# Point defects in crystals that contain scandium compared by substitution energy and change in volume per atom

The table lists the substitution energy and change in volume per atom of 9 point defects in crystals that contain scandium, calculated with LDA in VASP.

```
crystal	crystal structure	defect	substitution energy (eV)	change in volume (%)
LuScO3	P3m1	Ti-doped, cell of 30 atoms	2.4	-0.74
ScGaIn4N6	P3m1	Ge-doped, cell of 36 atoms	-0.4	-1.58
ScInCu2O4	P-3m1	Sn-doped, cell of 32 atoms	6.3	2.00
ScB2	P6/mmm	N-doped, cell of 24 atoms	-0.2	-2.04
YSc2AlN4	Pmmm	C-doped, cell of 32 atoms	4.6	0.68
Ba2ScNbO6	Fm-3m	K-doped, cell of 30 atoms	4.4	-0.36
Sc2ZrAs2Se2	Pmmm	P-doped, cell of 28 atoms	1.2	-0.38
ScAlInN3	P3m1	C-doped, cell of 24 atoms	4.4	1.08
YScN2	P3m1	Pb-doped, cell of 36 atoms	6.1	0.37
```

In most cases, a crystal with a higher substitution energy also shows a larger change in volume per atom. The tendency does not hold for Pb-doped YScN2 and C-doped ScAlInN3. Although Pb-doped YScN2 has a higher substitution energy (6.1 eV against 4.4 eV), its change in volume per atom is smaller than that of C-doped ScAlInN3 (0.37 % against 1.08 %). The lowest substitution energy belongs to Ge-doped ScGaIn4N6 (−0.4 eV), the highest substitution energy to Sn-doped ScInCu2O4 (6.3 eV).